Calculated substitution energy and density of states near the Fermi level of point defects in crystals that contain strontium

For 20 point defects in crystals that contain strontium, the substitution energy and density of states near the Fermi level were calculated with r2SCAN using VASP 6.6.1, and the results are given below.

```
crystal,crystal structure,defect,substitution energy (eV),DOS within 0.4 eV of the Fermi level (states/eV per atom)
Sr2Ti2Sb2OF2,I4/mmm,"S-doped, cell of 36 atoms",-1.5,0.32
SrPt2Si,P6_222,"La-doped, cell of 36 atoms",-0.6,0.37
Sr2TiTaO6,P4/mmm,"Hf-doped, cell of 40 atoms",-0.6,0.20
SrCuP,P6_3/mmc,"S-doped, cell of 24 atoms",-0.2,0.29
SrAl2GaAs,P3m1,"Si-doped, cell of 30 atoms",-0.2,0.21
SrPt3P,P4/nmm,"Pd-doped, cell of 30 atoms",0.0,0.37
SrAlSi,P-6m2,"Cd-doped, cell of 24 atoms",0.1,0.35
SrPd5,P6/mmm,"Ba-doped, cell of 36 atoms",0.1,0.81
SrGa2,P6/mmm,"Ba-doped, cell of 24 atoms",0.1,0.38
SrPd2As2,I4/mmm,"Sn-doped, cell of 25 atoms",0.3,0.42
SrHg,CsCl type,"Ga-doped, cell of 32 atoms",0.3,0.64
Sr2TiFeO6,Fm-3m,"Ba-doped, cell of 40 atoms",0.4,0.16
SrAl2Si2,P-3m1,"Sn-doped, cell of 30 atoms",0.9,0.13
Sr2AlGa3Au4,C222,"In-doped, cell of 30 atoms",0.9,0.40
SrCd,CsCl type,"K-doped, cell of 32 atoms",1.0,0.72
SrSi2,I4_1/amd,"K-doped, cell of 30 atoms",1.9,0.31
Sr6TaO8,Fm-3m,"Pb-doped, cell of 30 atoms",2.3,0.05
Sr2Cu3O5,Cmmm,"S-doped, cell of 40 atoms",2.4,0.26
SrCaRu2O6,Amm2,"Cl-doped, cell of 30 atoms",2.7,0.63
SrCu2O3,Cmmm,"N-doped, cell of 36 atoms",3.7,0.33
```

Of all entries, N-doped SrCu2O3 has the highest substitution energy, at 3.7 eV, and S-doped Sr2Ti2Sb2OF2 the lowest, at -1.5 eV. The substitution energy and the density of states near the Fermi level appear to be unrelated for the crystals listed here.